Mean nearest-neighbour distance and minimum direct gap of crystals that contain selenium from calculation

For 9 crystals that contain selenium, we calculated the mean nearest-neighbour distance and minimum direct gap with PBE+D3(BJ), using GPAW 26.7.0. The results are given below.

| crystal | structure | mean nearest-neighbour distance (Å) | minimum direct gap (eV) |
|---|---|---|---|
| WSe2 | R3m | 2.5337 | 1.67 |
| WMoSe4 | P-6m2 | 2.5297 | 1.32 |
| WMoSe4 | Pmmn | 2.5287 | 1.06 |
| Sn2SeS3 | C2/m | 2.6035 | 1.02 |
| SeS | P2 | 2.2030 | 0.98 |
| Sn3Se4S2 | P-1 | 2.6439 | 0.86 |
| BiSe2 | C2/m | 2.6465 | 0.68 |
| ZrHf3Se8 | P2/m | 2.6700 | 0.39 |
| Bi5AsTe3Se3 | P3m1 | 2.9633 | 0.23 |

Of the crystals in the table, Bi5AsTe3Se3 has the largest mean nearest-neighbour distance (2.9633 Å) and SeS the smallest mean nearest-neighbour distance (2.2030 Å). A larger mean nearest-neighbour distance is, in most cases, accompanied by a smaller minimum direct gap. Compared with SeS, WSe2 has a larger mean nearest-neighbour distance (2.5337 Å against 2.2030 Å) but a larger minimum direct gap (1.67 eV against 0.98 eV), contrary to the trend. Although their mean nearest-neighbour distance is almost equal, at 2.5337 Å for WSe2 and 2.5287 Å for WMoSe4 (Pmmn), the two differ clearly in minimum direct gap: 1.67 eV against 1.06 eV.